## Point defects in crystals that contain copper: substitution energy and change in volume per atom

For 9 point defects in crystals that contain copper, this entry gives substitution energy and change in volume per atom as obtained from PBEsol calculations in the unnamed code.

| crystal | crystal structure | defect | substitution energy (eV) | change in volume (%) |
|---|---|---|---|---|
| Cu2HgSiTe4 | I-42m | Se-doped, cell of 32 atoms | -0.288 | -1.24 |
| GaCuSe2 | I-42d | S-doped, cell of 32 atoms | -0.287 | -0.99 |
| CuPd | CsCl type | Au-doped, cell of 32 atoms | -0.180 | 0.51 |
| NiCu | P4/mmm | Au-doped, cell of 32 atoms | 0.208 | 1.83 |
| CuAu | P4/mmm | Ag-doped, cell of 32 atoms | 0.234 | -0.07 |
| CuSn2Sb3 | Cc | Pb-doped, cell of 36 atoms | 0.376 | 0.49 |
| Ti2CuAg | P4mm | Nb-doped, cell of 32 atoms | 0.462 | 0.39 |
| CuAg4PdSn2 | Pm | Au-doped, cell of 32 atoms | 0.514 | 0.83 |
| CaCuO2 | P4/mmm | Cl-doped, cell of 32 atoms | 1.960 | 4.23 |

In this set the substitution energy is highest for Cl-doped CaCuO2 (1.960 eV) and lowest for Se-doped Cu2HgSiTe4 (-0.288 eV). Crystals with a larger change in volume per atom tend to have a higher substitution energy as well. Against the trend, Au-doped NiCu combines a larger change in volume per atom than Nb-doped Ti2CuAg (1.83 % versus 0.39 %) with a lower substitution energy (0.208 eV versus 0.462 eV). Also at odds with the tendency is Au-doped CuPd relative to Ag-doped CuAu. Its change in volume per atom (0.51 %) is larger than that of Ag-doped CuAu (-0.07 %), and still its substitution energy (-0.180 eV) is lower than the value for Ag-doped CuAu (0.234 eV).